For 6 single layers, the band gap and effective electron mass below were calculated with r2SCAN using the unnamed code. The crystal structures were relaxed beforehand with r2SCAN+rVV10.

```
crystal     band gap (eV)  electron mass (mₑ)
NiIClO8              2.10                 0.7
CrH2O2               1.15                 0.7
MoO3                 2.21                 0.7
PbO                  2.79                 0.6
PtSn2Se3S3           1.26                 1.0
ScInTe3              0.85                 0.3
```

In this table, the effective electron mass does not follow the band gap in any clear way. PbO has the largest band gap in the table (2.79 eV), ScInTe3 the smallest band gap (0.85 eV).